## Minimum direct gaps for a set of crystals that contain magnesium

Values of minimum direct gaps were computed with RPBE+D3 in GPAW 26.7.0 for 9 crystals that contain magnesium. They are listed below. All structures used here had previously been relaxed with PBEsol. Unlike the other columns, the mean atomic mass is not calculated but taken from the formula.

| crystal | minimum direct gap (eV) | mean atomic mass (u) |
|---|---|---|
| MgSnO2 (P2_1/m) | 2.42 | 44 |
| MgSe (wurtzite) | 2.73 | 52 |
| MgZnO2 (P3m1) | 1.86 | 30 |
| Ca2MgP2H4O10 (P-1) | 6.07 | 17 |
| MgHg2Te2S (Imm2) | 0.19 | 119 |
| Mg2SiGeO6 (Cc) | 3.69 | 25 |
| Mg2Cd4Te3Se3 (P3m1) | 0.76 | 93 |
| MgZn5O6 (R3) | 1.27 | 37 |
| MgO (rock salt) | 4.78 | 20 |

Of all crystals in the table, Ca2MgP2H4O10 has the largest minimum direct gap, at 6.07 eV. MgHg2Te2S has the smallest, at 0.19 eV. There is a tendency for the mean atomic mass to be lower in crystals whose minimum direct gap is larger. This does not hold for MgSe and MgZnO2: MgSe has the larger minimum direct gap of the two, 2.73 eV compared with 1.86 eV, while its mean atomic mass of 52 u is higher than the 30 u of MgZnO2.